We calculated the extinction coefficient at 193 nm, minimum direct gap, reflectance at 589 nm and refractive index at 193 nm of 8 crystals of three elements with TASK, using VASP, and list them in the table. The geometries were taken from an earlier relaxation with r2SCAN, a method different from the one used here.

| crystal | structure | extinction coefficient at 193 nm | minimum direct gap (eV) | reflectance at 589 nm (%) | refractive index at 193 nm |
|---|---|---|---|---|---|
| W3MoO12 | I4mm | 1.1 | 1.037 | 23 | 1.28 |
| LaSeO | Cmce | 0.8 | 2.123 | 21 | 2.45 |
| PbTiO3 | cubic perovskite | 1.3 | 2.424 | 21 | 2.57 |
| Si3Sn3N8 | Pm | 0.6 | 2.671 | 13 | 2.18 |
| LaSO | Cmce | 0.8 | 2.882 | 15 | 2.26 |
| Ti3Bi4O12 | I4/mmm | 1.6 | 3.170 | 19 | 2.75 |
| Ta2ZnO6 | P4_2/mnm | 1.5 | 4.012 | 14 | 2.26 |
| LaAlO3 | R-3c | 0.4 | 5.260 | 11 | 2.55 |

The largest minimum direct gap belongs to LaAlO3 (5.260 eV) and the smallest to W3MoO12 (1.037 eV). On the whole, the reflectance at 589 nm is lower where the minimum direct gap is larger, although the rule is not strict. One exception is Ti3Bi4O12, which has a larger minimum direct gap than Si3Sn3N8 (3.170 eV against 2.671 eV) but a higher reflectance at 589 nm (19 % against 13 %).